### Crystals that contain molybdenum: maximum zone-centre phonon frequency without LO shift and mean nearest-neighbour distance

For 20 crystals that contain molybdenum, the table gives the maximum zone-centre phonon frequency without LO shift and mean nearest-neighbour distance as calculated with MACE-MPA-0 in MACE. The mean atomic mass follows from the chemical formula alone and did not need any calculation.

```
crystal	structure	mean atomic mass (u)	max. phonon at Γ, no LO shift (cm⁻¹)	mean nearest-neighbour distance (Å)
MoB4	Immm	28	829.4	1.8958
MoTe3O12	P4/m	42	872.2	1.9234
TiMoN2	R-3m	43	453.9	2.1269
Nb2V2MoC5	R-3m	44	628.7	2.1536
Ti3Al2Mo	P-3m1	49	334.5	2.7010
NbMo2Si6	C222	50	408.4	2.5622
MoN	wurtzite	55	564.5	2.0113
TaMo3C4	Pm-3m	65	395.6	2.2021
WMo2N3	Cmc2_1	70	631.5	2.1658
TaMoN2	P-6	76	543.9	2.0487
WMoN2	R3	77	618.9	2.1705
WMoN2	C2/m	77	625.8	2.1612
NiMo	Pmma	77	201.4	2.5948
W2MoN3	Amm2	84	584.4	2.1574
TaCo4Mo	F-43m	85	317.3	2.4901
CoRuMo2	P4/mmm	88	184.1	2.6600
CeMoSi	P4/nmm	88	324.2	2.7442
Hf3Al2MoN2	P3m1	89	381.5	2.3609
Hf3MoSi4	Pm	93	366.6	2.5325
PtMoSi	half-Heusler	106	234.6	2.5438
```

Looking at the maximum zone-centre phonon frequency without LO shift column, the highest value belongs to MoTe3O12 (872.2 cm⁻¹) and the lowest to CoRuMo2 (184.1 cm⁻¹). On the whole, the maximum zone-centre phonon frequency without LO shift is lower where the mean nearest-neighbour distance is larger. The tendency does not hold for WMo2N3 and MoN: WMo2N3 has the larger mean nearest-neighbour distance, 2.1658 Å against 2.0113 Å, but a higher maximum zone-centre phonon frequency without LO shift, 631.5 cm⁻¹ against 564.5 cm⁻¹. For the 4 crystals that contain silicon, the maximum zone-centre phonon frequency without LO shift averages 333.4 cm⁻¹. The other crystals average 510.5 cm⁻¹.